A worked example: density of states near the Fermi level and maximum atomic spin moment in point defects in crystals that contain palladium

Each row of the table is one of 11 point defects in crystals that contain palladium, and the columns give the density of states near the Fermi level and maximum atomic spin moment. These values were obtained by calculation with PBEsol in FLEUR.

<table>
<tr><th>crystal</th><th>crystal structure</th><th>defect</th><th>DOS within 0.4 eV of the Fermi level (states/eV per atom)</th><th>max. spin moment of an atom (μB)</th></tr>
<tr><td>Li2MgMnPd4</td><td>R-3m</td><td>25% In</td><td>0.4</td><td>3.577</td></tr>
<tr><td>MnFeNi4Pd2</td><td>P4/mmm</td><td>12.5% Cu, +0.5% biaxial strain in the (001) plane</td><td>0.8</td><td>3.461</td></tr>
<tr><td>FeNiPdPt</td><td>Pmmm</td><td>12.5% Ga</td><td>0.9</td><td>3.165</td></tr>
<tr><td>Fe3Ni4Pd3Pt2</td><td>P2/m</td><td>25% Cu</td><td>0.9</td><td>3.125</td></tr>
<tr><td>Fe2PdPt</td><td>Cmmm</td><td>25% Au</td><td>0.7</td><td>2.911</td></tr>
<tr><td>Fe6PdPt</td><td>P4/mmm</td><td>16.7% Ru</td><td>1.2</td><td>2.660</td></tr>
<tr><td>Fe3Co5Pd2</td><td>P3m1</td><td>16.7% Cu</td><td>1.2</td><td>2.649</td></tr>
<tr><td>Ni2Pd</td><td>CdI2 type</td><td>11.1% Co</td><td>1.4</td><td>1.949</td></tr>
<tr><td>CoNi3PdPt3</td><td>P-4m2</td><td>16.7% Cu</td><td>1.3</td><td>1.923</td></tr>
<tr><td>Co5PdPt4</td><td>P4/mmm</td><td>25% Au</td><td>1.2</td><td>1.868</td></tr>
<tr><td>Co2Ni3Pd</td><td>P3m1</td><td>16.7% Zn, −3% biaxial strain in the (0001) plane</td><td>1.1</td><td>1.769</td></tr>
</table>

Sort the rows by density of states near the Fermi level and the maximum atomic spin moment mostly drops as you go, so a higher density of states near the Fermi level usually means a smaller maximum atomic spin moment. Ni2Pd with 11.1% Co and Co2Ni3Pd with 16.7% Zn run against this tendency. Ni2Pd with 11.1% Co has the higher density of states near the Fermi level of the two (1.4 states/eV per atom and 1.1 states/eV per atom), while its maximum atomic spin moment is larger (1.949 μB and 1.769 μB). Start by finding the ends of the range. Li2MgMnPd4 with 25% In has the largest maximum atomic spin moment in the table, 3.577 μB, and Co2Ni3Pd with 16.7% Zn has the smallest maximum atomic spin moment, 1.769 μB.